For 9 films with (010) faces that contain silicon, the mean nearest-neighbour distance and work function were calculated with PBE in GPAW. The values are collected in the following table.

| crystal | crystal structure | film | mean nearest-neighbour distance (Å) | work function (eV) |
|---|---|---|---|---|
| W3Si5Ge(010) | Imm2 | 4.9 Å | 2.4916 | 4.9 |
| TiWSi2(010) | P-6m2 | 5.9 Å | 2.5076 | 3.8 |
| WMoSi4(010) | – | 8 Å, Si at the surface | 2.5449 | 4.4 |
| W3Si4Ge2(010) | Fmm2 | 13.9 Å | 2.5703 | 4.3 |
| NbWSi4(010) | – | 12 Å, Si at the surface | 2.5759 | 4.3 |
| HfTi2Si3(010) | – | 13 Å, Hf at the surface | 2.6394 | 3.4 |
| Al2WMoSi2(010) | – | 8 Å, Al at the surface | 2.6058 | 3.3 |
| Pt2SiGe(010) | P2_1/m | 5.5 Å | 2.4302 | 4.7 |
| ZrSi(010) | Pnma | 3.8 Å | 2.5686 | 3.9 |

The table shows a tendency for the work function to be smaller in crystals whose mean nearest-neighbour distance is larger. The trend does not hold for W3Si4Ge2(010) and TiWSi2(010). Although the mean nearest-neighbour distance of W3Si4Ge2(010) is larger, at 2.5703 Å compared with 2.5076 Å, its work function is larger: 4.3 eV against 3.8 eV. Among these crystals, W3Si5Ge(010) has the largest work function, at 4.9 eV, and Al2WMoSi2(010) the smallest, at 3.3 eV.